The table below collects the electron affinity, ionisation energy and minimum direct gap of 9 films with (110) faces, all of which were calculated at the HSE06+D3(BJ) level with VASP. The structures had been optimised beforehand with r2SCAN, a different method from that of the present calculations.

```
crystal       crystal structure    film  electron affinity (eV)  ionisation energy (eV)  minimum direct gap (eV)
Ca2AuN(110)                Cmcm  10.3 Å                     2.4                    2.67                      0.4
CdGeAs2(110)              I-42d   6.3 Å                     4.5                    5.54                      1.1
InAs(110)           zinc blende  12.9 Å                     4.0                    5.23                      1.2
CdSnAs2(110)              I-42d   8.7 Å                     4.1                    5.32                      1.4
CdO(110)            zinc blende   5.4 Å                     4.4                    6.35                      1.9
LiGe2N3(110)             Cmc2_1   4.8 Å                     2.7                    6.13                      3.4
MgO(110)            zinc blende  11.4 Å                     2.2                    6.63                      4.6
RbKIBr(110)              P4/mmm   3.5 Å                     1.4                    6.37                      4.9
Li2ClF(110)              P4/mmm  16.5 Å                     1.0                    8.58                      7.6
```

Ca2AuN(110) has the lowest ionisation energy in the table, 2.67 eV, whereas that of Li2ClF(110), 8.58 eV, is the highest. On the whole, the ionisation energy and the minimum direct gap rise together: where the ionisation energy is higher, the minimum direct gap is usually larger too. One pair that goes against it is CdGeAs2(110) and InAs(110). Although CdGeAs2(110) has the higher ionisation energy, 5.54 eV compared with 5.23 eV, its minimum direct gap of 1.1 eV is smaller than the 1.2 eV of InAs(110). Although the ionisation energies of CdO(110) (6.35 eV) and RbKIBr(110) (6.37 eV) are almost equal, their minimum direct gaps differ markedly, at 1.9 eV and 4.9 eV.